### Calculated lattice parameter a, density and maximum zone-centre phonon frequency without LO shift of crystals of the CsCl type

We calculated the lattice parameter a, density and maximum zone-centre phonon frequency without LO shift for 10 crystals of the CsCl type using LAK in VASP 6.6.1, and the results are gathered in the table. No calculation is behind the mean atomic mass. It is fixed by the composition given in the formula.

| crystal | a (Å) | density (g/cm³) | mean atomic mass (u) | max. phonon at Γ, no LO shift (cm⁻¹) |
|---|---|---|---|---|
| CsCl | 4.134 | 3.96 | 84 | 100.99 |
| CsBr | 4.325 | 4.37 | 106 | 73.25 |
| CsI | 4.622 | 4.37 | 130 | 61.15 |
| AlNi | 2.893 | 5.88 | 43 | 342.81 |
| RuSi | 2.930 | 8.53 | 65 | 239.81 |
| InPd | 3.347 | 9.79 | 111 | 112.41 |
| AlPt | 3.082 | 12.60 | 111 | 210.39 |
| AlIr | 3.002 | 13.45 | 110 | 296.95 |
| OsSi | 2.946 | 14.18 | 109 | 236.81 |
| TaRu | 3.198 | 14.32 | 141 | 148.24 |

By and large, the lattice parameter a and the maximum zone-centre phonon frequency without LO shift move in opposite directions here: where the lattice parameter a is larger, the maximum zone-centre phonon frequency without LO shift is usually lower. There are exceptions, AlIr among them. Its lattice parameter a (3.002 Å) is larger than that of RuSi (2.930 Å), while its maximum zone-centre phonon frequency without LO shift (296.95 cm⁻¹) is higher than that of RuSi (239.81 cm⁻¹).